**Calculated density, density of states near the Fermi level and volume per atom for crystals of space group Fm-3m**

Using GPAW with SCAN, the density, density of states near the Fermi level and volume per atom were calculated for 8 crystals of space group Fm-3m. The table below shows what came out. The mean atomic mass in the table comes from the formula of each crystal, not from the calculations.

| crystal | density (g/cm³) | DOS within 0.2 eV of the Fermi level (states/eV per atom) | volume per atom (Å³) | mean atomic mass (u) |
|---|---|---|---|---|
| Ba3Sb | 5.33 | 1.41 | 41.6 | 133.44 |
| Cu3Sb | 8.94 | 0.28 | 14.5 | 78.10 |
| Li3Pb | 5.15 | 0.31 | 18.4 | 57.00 |
| LaMg3 | 3.34 | 0.47 | 26.3 | 52.96 |
| Li3In | 3.11 | 0.38 | 18.1 | 33.91 |
| Li3Cd | 3.07 | 0.43 | 18.0 | 33.31 |
| Li3Zn | 2.20 | 0.44 | 16.2 | 21.55 |
| NaLi3 | 0.72 | 0.44 | 25.1 | 10.95 |

Of all the crystals in the table, Ba3Sb has the highest density of states near the Fermi level, at 1.41 states/eV per atom, and Cu3Sb has the lowest density of states near the Fermi level, at 0.28 states/eV per atom. The density of states near the Fermi level and the volume per atom tend to go together here. In most cases, a crystal whose density of states near the Fermi level is higher also has a volume per atom that is larger, although there can be exceptions. We can see an exception when we compare Li3Zn with Li3Pb. Li3Zn has the higher density of states near the Fermi level (0.44 states/eV per atom against 0.31 states/eV per atom), and yet its volume per atom of 16.2 Å³ is smaller than the 18.4 Å³ of Li3Pb. On average, the density of states near the Fermi level is 0.40 states/eV per atom for the 5 crystals that contain lithium and 0.72 states/eV per atom for all the others.